Calculated change in volume per atom, distance to the site's neighbours and maximum gap near the Fermi level of point defects in crystals that contain sulfur

The change in volume per atom, distance to the site's neighbours and maximum gap near the Fermi level given here for 9 point defects in crystals that contain sulfur were calculated, with r2SCAN as the method and VASP 6.6.1 as the code.

| crystal | crystal structure | defect | change in volume (%) | mean distance to neighbours (Å) | max. gap near the Fermi level (eV) |
|---|---|---|---|---|---|
| Ga2TeS2 | I4_1md | Sn-doped, cell of 30 atoms | 2.109 | 2.6824 | 0.8 |
| LiTaS2 | P6_3/mmc | Na-doped, cell of 32 atoms | 1.898 | 2.6374 | 0.9 |
| HgS | zinc blende | 6.25% Pb | 1.849 | 2.8108 | 0.4 |
| Zn5Te2Se2S | Imm2 | 10% Ga | 1.786 | 2.5454 | 1.0 |
| AlCuSeS | R3m | 14.3% Pt | 0.501 | 2.4104 | 0.4 |
| Mg2CdSe2S | Cmc2_1 | 25% As | 0.426 | 2.6232 | 1.4 |
| Ag3SBr | R3 | 25% Se | -0.890 | 2.7637 | 0.9 |
| PbS | rock salt | Mn-doped, cell of 32 atoms | -1.616 | 2.7837 | 0.7 |
| CuInS2 | I-42d | Ir-doped, cell of 40 atoms | -1.639 | 2.3014 | 0.4 |

Sorting by the maximum gap near the Fermi level does not put the change in volume per atom in any recognisable order here.